**Table of surface energy, work function and density of states near the Fermi level for films that contain tantalum**

This table reports calculated surface energy, work function and density of states near the Fermi level for 13 films that contain tantalum. The calculations were made with LDA in GPAW.

| crystal | crystal structure | film | surface energy (J/m²) | work function (eV) | DOS within 0.2 eV of the Fermi level (states/eV per atom) |
|---|---|---|---|---|---|
| TaW5(100) | P2/m | 8.2 Å | 4.136 | 4.464 | 0.841 |
| TaN(11-20) | WC type | 5.8 Å | 3.572 | 4.612 | 0.574 |
| TaMo4(110) | I4/m | 14.9 Å | 3.566 | 4.123 | 0.605 |
| TaMoC2(11-20) | P-6m2 | 5.9 Å | 3.488 | 4.421 | 0.690 |
| TaNbN2(11-20) | P-6m2 | 5.8 Å | 3.445 | 4.434 | 0.625 |
| YTaC2(10-10) | R-3m | 5.6 Å | 3.396 | 4.081 | 0.621 |
| HfTaN2(11-20) | P-6m2 | 4.5 Å | 2.937 | 4.184 | 0.709 |
| TaNbAsP(100) | Imm2 | 8.3 Å | 2.887 | 4.875 | 0.670 |
| Ta3Nb2(001) | C2/m | 5.1 Å | 2.811 | 4.092 | 1.077 |
| Hf2Ta3(001) | C2/m | 8.7 Å | 2.467 | 3.817 | 1.211 |
| TiTaSi4(110) | F222 | 4.1 Å | 2.265 | 4.379 | 0.684 |
| Ta5VC6(100) | C2/m | 13.2 Å | 1.713 | 3.929 | 0.318 |
| TaRuO4(100) | Cmmm | 6.4 Å | 1.536 | 5.146 | 0.799 |

At 5.146 eV, the work function of TaRuO4(100) is the largest in the set. The smallest work function belongs to Hf2Ta3(001), with 3.817 eV. The work function does not follow the surface energy in any evident way here.